### Band gap and surface energy for a set of films that contain gallium

The following table collects calculated values of the band gap and surface energy for 14 films that contain gallium. Each value was obtained with PBE, as implemented in CP2K 2026.2.

```
crystal,crystal structure,film,band gap (eV),surface energy (J/m²)
Al3GaIn2N6(10-10),P31m,4.9 Å,0.7,1.63
GaInBiAs(11-20),R3m,6.7 Å,0.2,0.38
La3Ga(111),Cu3Au type,8.6 Å,0.0,0.73
Sc2Ta2GaAs(110),F222,11.4 Å,0.0,1.74
GaP(110),zinc blende,15.6 Å,1.2,0.75
AlGa4P5(100),Imm2,5.8 Å,0.5,0.85
GaAlN2(010),Pmc2_1,5.5 Å,2.2,1.49
Ga2In3(100),I4/mmm,5.1 Å,0.0,0.46
Nb3Ga2(100),P4/mbm,6.9 Å,0.0,2.40
Ga2InAu2(0001),P6_3/mmc,19.7 Å,0.0,0.66
NaLiGaH2(110),I4mm,6.4 Å,0.0,0.18
GaCuSe2(110),I-42d,6.0 Å,0.8,0.30
Al2GaP3(010),Imm2,11.7 Å,1.4,0.96
LiGaTe2(11-20),R3m,19.8 Å,0.2,0.18
```

The band gap does not follow the surface energy in any evident way.